### Table: mean nearest-neighbour distance and surface energy of films that contain cobalt

The following table covers 14 films that contain cobalt. It shows their calculated mean nearest-neighbour distance and surface energy, obtained with EAM in LAMMPS 22 Jul 2025.

```
crystal           crystal structure    film  mean nearest-neighbour distance (Å)  surface energy (J/m²)
Fe3Co2Ni(110)                P4/mmm   8.0 Å                                2.434                  1.693
FeCo(100)                      Cmmm   9.9 Å                                2.437                  2.002
CoNi2Pd(010)                   C2/m   6.5 Å                                2.490                  1.925
Al2CoNi2(010)                  Imm2   7.0 Å                                2.426                  2.378
Fe2Co(010)                     Fmmm   4.0 Å                                2.435                  1.679
CoCuAuPt(110)                  Pmm2   8.9 Å                                2.570                  1.722
TaCo3(111)               Cu3Au type  10.5 Å                                2.550                  2.066
CoCuPt(11-20)                  P3m1   4.0 Å                                2.505                  2.502
CoNiPd(100)                    I4mm   3.9 Å                                2.482                  1.994
FeCoNi(11-20)                  P3m1   6.0 Å                                2.417                  1.740
Fe2CoNi(001)                   Cmcm   6.2 Å                                2.433                  1.668
Fe5Co4Ni(110)                P4/mmm   4.0 Å                                2.427                  1.717
Fe3CoNiPt(11-20)               P3m1   7.9 Å                                2.420                  2.127
CoAg(11-20)                    R-3m   9.5 Å                                2.582                  1.304
```

The surface energy and the mean nearest-neighbour distance show no clear relation in this table. The largest mean nearest-neighbour distance in this set belongs to CoAg(11-20), and the smallest mean nearest-neighbour distance belongs to FeCoNi(11-20). Their values are 2.582 Å and 2.417 Å.